# A table of formation energy and volume per atom for crystals of space group Cm

Using SevenNet 0.13.0 with SevenNet-0, the formation energy and volume per atom were calculated for 9 crystals of space group Cm, and the table below gives the values. Unlike the other columns, the mean atomic mass is not calculated but follows directly from the formula.

| crystal | mean atomic mass (u) | formation energy (eV/atom) | volume per atom (Å³) |
|---|---|---|---|
| GaAl3N4 | 25.84 | −1.22 | 10.89 |
| YSc4Ga2N7 | 36.16 | −1.36 | 11.55 |
| Mg3In2GeO8 | 35.94 | −2.11 | 12.14 |
| MgZn4O5 | 36.58 | −1.70 | 12.39 |
| MgZn4CdO6 | 41.19 | −1.58 | 13.06 |
| Zn5CdSe3S3 | 64.37 | −0.73 | 22.86 |
| Mg2SeS | 39.91 | −1.32 | 25.03 |
| Ag2HgSiTe2SeO | 99.32 | −0.43 | 26.80 |
| Sn2Sb2Se5 | 97.31 | −0.32 | 29.76 |

With −0.32 eV/atom, Sn2Sb2Se5 shows the highest formation energy of the set, whereas Mg3In2GeO8, at −2.11 eV/atom, shows the lowest formation energy. Where the mean atomic mass is higher, the formation energy is mostly higher too. Compared with GaAl3N4, MgZn4O5 has the higher mean atomic mass (36.58 u against 25.84 u). Even so, its formation energy is lower: −1.70 eV/atom against −1.22 eV/atom. YSc4Ga2N7 and Mg3In2GeO8 have nearly the same mean atomic mass, 36.16 u and 35.94 u, but clearly different formation energy, −1.36 eV/atom and −2.11 eV/atom. A mean formation energy of −0.70 eV/atom is found for the 4 crystals that contain selenium, compared with −1.59 eV/atom for the others.